## Crystals that contain carbon: density of states near the Fermi level and basal-plane product of resistivity and mean free path

Here are density of states near the Fermi level and basal-plane product of resistivity and mean free path for 10 crystals that contain carbon. Every value was calculated with r2SCAN, using the unnamed plane-wave code.

| crystal | structure | DOS within 0.2 eV of the Fermi level (states/eV per atom) | basal-plane product of resistivity and mean free path (×10⁻¹⁶ Ω m²) |
|---|---|---|---|
| Ti2C | CdI2 type | 0.70 | 11.55 |
| Nb2CN | P3m1 | 0.66 | 13.08 |
| NbVCO | P3m1 | 0.31 | 14.79 |
| Sc2C | R-3m | 0.61 | 20.76 |
| V2CN | P-6m2 | 0.55 | 14.60 |
| TiRuCN | P3m1 | 0.45 | 9.36 |
| ZrNb2CN2 | P3m1 | 0.41 | 7.11 |
| Ti2VCN2 | P3m1 | 0.44 | 8.83 |
| TiNb2CN2 | I4/mmm | 0.33 | 5.38 |
| TaNbVC2 | R3m | 0.37 | 13.36 |

There's no obvious connection between density of states near the Fermi level and basal-plane product of resistivity and mean free path in these numbers. The highest density of states near the Fermi level in the table belongs to Ti2C at 0.70 states/eV per atom, and the lowest to NbVCO at 0.31 states/eV per atom. The 5 crystals that contain niobium have a mean density of states near the Fermi level of 0.42 states/eV per atom, the others one of 0.55 states/eV per atom.

Calculations like these do not show whether all of these crystals can actually be made, and some exist only on paper.